**Calculated maximum shift of a host atom and defect formation energy of point defects in crystals that contain thorium**

Using UPET with PET-OMat-S, we calculated the maximum shift of a host atom and defect formation energy of 13 point defects in crystals that contain thorium. The results are tabulated here.

| crystal | crystal structure | defect | max. shift of a host atom (Å) | defect formation energy (eV) |
|---|---|---|---|---|
| ThRh3 | Cu3Au type | Th interstitial, cell of 33 atoms | 0.631 | 0.1 |
| ThCl4 | I4_1/amd | Th vacancy, cell of 29 atoms | 0.598 | 0.0 |
| ThRu3B2 | P6/mmm | Th vacancy, cell of 35 atoms | 0.533 | 2.6 |
| Th3Au4 | R-3 | Au vacancy (site 3 of 3), cell of 27 atoms | 0.374 | 1.9 |
| ThIr2Si2 | P4/nmm | B interstitial, cell of 31 atoms | 0.331 | 1.8 |
| ThAl3 | P6_3/mmc | Th-on-Al antisite, cell of 24 atoms | 0.270 | 1.4 |
| Th3LaZn2 | Fmm2 | La vacancy, cell of 23 atoms | 0.183 | 2.2 |
| ThRu2Ge2 | I4/mmm | Ru-on-Th antisite, cell of 25 atoms | 0.163 | 4.8 |
| Th2SiGe | Pmc2_1 | Th vacancy (next to 4 Ge and 3 Si), cell of 31 atoms | 0.145 | 2.9 |
| ThRu2 | I4_1/amd | Ru vacancy, +1% biaxial strain in the (001) plane, cell of 23 atoms | 0.140 | 1.0 |
| ThLuAl6 | P-6m2 | B interstitial, cell of 25 atoms | 0.100 | 1.0 |
| ThCr4Al8 | I4/mmm | Al vacancy (12-fold site), cell of 25 atoms | 0.098 | 2.4 |
| Th3HfPd12 | P-3m1 | H interstitial, cell of 33 atoms | 0.082 | 0.5 |

The tabulated values show no consistent link between defect formation energy and maximum shift of a host atom.

All defects are neutral, and their energies refer to atoms exchanged with the pure elements.